Volume per atom, minimum optical phonon frequency and maximum zone-centre phonon frequency without LO shift in a set of crystals that contain molybdenum

For this part of the report we calculated the volume per atom, minimum optical phonon frequency and maximum zone-centre phonon frequency without LO shift of 7 crystals that contain molybdenum using HSEsol in the unnamed plane-wave code, and the results are collected in the table.

| crystal | structure | volume per atom (Å³) | min. optical phonon at Γ (cm⁻¹) | max. phonon at Γ, no LO shift (cm⁻¹) |
|---|---|---|---|---|
| MoB | Cmcm | 10.0 | 212.94 | 708.69 |
| MoSi2 | Cmcm | 13.2 | 158.71 | 382.95 |
| RuMo2 | I4/mmm | 14.6 | −45.95 | 299.34 |
| CoMo | Pmma | 12.1 | 74.43 | 271.68 |
| NiMo | Pmma | 12.4 | 56.03 | 260.99 |
| IrMo | Pmma | 14.2 | 39.79 | 232.45 |
| RuMo | Pmma | 14.0 | −55.29 | 211.26 |

In general, the minimum optical phonon frequency goes down as the volume per atom goes up, although not in every case. This does not hold for MoSi2 and CoMo, though: the volume per atom of MoSi2 is larger (13.2 Å³ compared with 12.1 Å³), yet its minimum optical phonon frequency is higher than that of CoMo (158.71 cm⁻¹ compared with 74.43 cm⁻¹). In the phonon table, a negative frequency stands for an imaginary one, which means the structure is not stable in this form.